## Values of quasiparticle mass enhancement, maximum lasting d-shell moment and maximum instantaneous d-shell moment for crystals of two elements

The table lists the quasiparticle mass enhancement, maximum lasting d-shell moment and maximum instantaneous d-shell moment of 10 crystals of two elements, calculated with PBEsol+DMFT in w2dynamics. Before these calculations, the structures were relaxed with r2SCAN. The DMFT results are for the paramagnetic state at 600 K.

```
crystal	mass enhancement	max. lasting moment of a d shell (μB)	max. instantaneous moment of a d shell (μB)
TaV (CsCl type)	1.3	0.507	1.917
V2Al (I4/mmm)	1.3	0.278	1.910
VAl (Cmmm)	1.3	0.270	1.875
V5S4 (I4/m)	1.3	0.246	1.856
VRu3 (Cu3Au type)	1.2	0.134	1.836
VSi2 (Fddd)	1.2	0.186	1.830
Mo3N (P6_322)	1.1	0.083	1.775
AlMo (Cmmm)	1.1	0.088	1.728
NbAs2 (C2/m)	1.1	0.000	1.711
NbO2 (rutile)	1.2	0.167	1.439
```

The maximum instantaneous d-shell moment and the maximum lasting d-shell moment tend to increase together across the table. The tendency does not hold for Mo3N and NbO2: the maximum instantaneous d-shell moment of Mo3N is larger (1.775 μB against 1.439 μB), but its maximum lasting d-shell moment, 0.083 μB, is smaller than that of NbO2, 0.167 μB. For the 6 crystals that contain vanadium, the maximum instantaneous d-shell moment averages 1.871 μB. The remaining crystals average 1.663 μB.